Below, 8 bismuth-doped crystals that contain carbon are compared by their distance to the site's neighbours, change in volume per atom and maximum gap near the Fermi level, each calculated with r2SCAN as implemented in VASP.

| crystal | crystal structure | defect | mean distance to neighbours (Å) | change in volume (%) | max. gap near the Fermi level (eV) |
|---|---|---|---|---|---|
| HfSiC2 | R3m | Bi-doped, +2.25% biaxial strain in the (0001) plane, cell of 28 atoms | 2.29 | 1.3 | 1.4 |
| Si4SnC5 | P3m1 | Bi-doped, cell of 40 atoms | 2.24 | 1.3 | 0.3 |
| Si4GeSnC4 | I-4 | Bi-doped, cell of 40 atoms | 2.49 | 1.7 | 1.0 |
| SnC | zinc blende | Bi-doped, cell of 32 atoms | 2.35 | 1.8 | 0.5 |
| TiSiC2 | P3m1 | Bi-doped, cell of 48 atoms | 2.27 | 2.7 | 1.1 |
| Hf2CN4 | P-3m1 | Bi-doped, cell of 28 atoms | 2.24 | 2.7 | 2.3 |
| SiC | P3m1 | Bi-doped, cell of 40 atoms | 2.15 | 3.4 | 2.0 |
| AgCSN | Pnnm | Bi-doped, cell of 32 atoms | 2.23 | 3.4 | 1.7 |

Of the crystals in the table, 3 contain tin. Their mean change in volume per atom is 1.6 %, against 2.7 % for the others. There is a general trend for the change in volume per atom to be larger where the maximum gap near the Fermi level is larger. Not every crystal follows this pattern. Compare Bi-doped HfSiC2 and Bi-doped SnC, whose maximum gap near the Fermi level values are 1.4 eV and 0.5 eV, respectively. Although the maximum gap near the Fermi level of Bi-doped HfSiC2 is larger, its change in volume per atom (1.3 %) is smaller than that of Bi-doped SnC (1.8 %). The tendency fails for Bi-doped Hf2CN4 and Bi-doped AgCSN too. Here Bi-doped Hf2CN4 is the one with the larger maximum gap near the Fermi level, 2.3 eV as opposed to 1.7 eV, while its change in volume per atom is smaller than that of Bi-doped AgCSN (2.7 % and 3.4 %).